Using SIESTA with vdW-DF-cx, we computed the minimum direct gap, electron affinity and ionisation energy of 10 films with (110) faces. The results are listed in the table. The crystal structures used here had been relaxed beforehand with PBE.

```
crystal       crystal structure                     film  minimum direct gap (eV)  electron affinity (eV)  ionisation energy (eV)
SiGeO4(110)              C222_1                   10.2 Å                      4.0                     4.4                    8.39
Al2O3(110)                 C2/m                   11.4 Å                      3.2                     3.4                    6.58
Y2Si2O7(110)               C2/m                    5.4 Å                      3.8                     2.2                    5.96
AgPS3(110)                 C2/m                   11.3 Å                      1.7                     4.1                    5.60
BP(110)                       –   10 Å, P at the surface                      1.5                     5.0                    5.52
B3AsP2(110)                   –  10 Å, As at the surface                      1.7                     4.7                    5.29
Li2Te(110)         antifluorite                   11.5 Å                      3.1                     2.1                    5.07
B3P2N(110)                    –   10 Å, N at the surface                      0.7                     4.3                    4.99
HfGeTe4(110)             Cmc2_1                   11.5 Å                      0.6                     4.2                    4.74
Na2HgO2(110)             I4/mmm                    7.4 Å                      2.0                     2.6                    4.51
```

Crystals with a higher ionisation energy tended to have a larger minimum direct gap as well. BP(110) and Na2HgO2(110) went against this. With 5.52 eV, BP(110) had a higher ionisation energy than Na2HgO2(110), which had 4.51 eV. Even so, the minimum direct gap of BP(110), 1.5 eV, was smaller than that of Na2HgO2(110), 2.0 eV. Of all the crystals in the table, SiGeO4(110) had the highest ionisation energy (8.39 eV), and Na2HgO2(110) had the lowest ionisation energy (4.51 eV).